**Table of density, Fermi velocity and density of states near the Fermi level for a set of crystals of three elements**

This table brings together the density, Fermi velocity and density of states near the Fermi level of 8 crystals of three elements. The numbers come from calculations with vdW-DF in SIESTA. The mean atomic mass listed for each crystal is fixed by its formula and is not an outcome of the calculations.

```
crystal	structure	mean atomic mass (u)	density (g/cm³)	mean Fermi velocity (×10⁵ m/s)	DOS within 0.2 eV of the Fermi level (states/eV per atom)
Al2CuAg	Cm	56.3	5.7	10.260	0.333
TaW2Mo	F-43m	161.1	15.9	7.468	0.446
TaW2Mo	Pmmm	161.1	15.8	7.285	0.431
LaCuAg	P-6m2	103.4	7.0	4.642	0.754
LaAgAu	P-6m2	147.9	9.4	4.266	0.851
TiTaW2	Pmmm	149.1	14.5	4.256	1.308
LaZnAg	P-6m2	104.1	6.8	3.880	0.815
LaNiAg	P-6m2	101.8	7.2	3.432	0.720
```

There is a general tendency for a higher Fermi velocity to come with a lower density of states near the Fermi level, with some exceptions. Not every crystal fits, though. LaAgAu has a Fermi velocity of 4.266 ×10⁵ m/s against 3.432 ×10⁵ m/s for LaNiAg, but its density of states near the Fermi level, at 0.851 states/eV per atom, is higher than the 0.720 states/eV per atom of LaNiAg. TiTaW2 stands out with the highest density of states near the Fermi level in the table (1.308 states/eV per atom), and Al2CuAg has the lowest density of states near the Fermi level (0.333 states/eV per atom).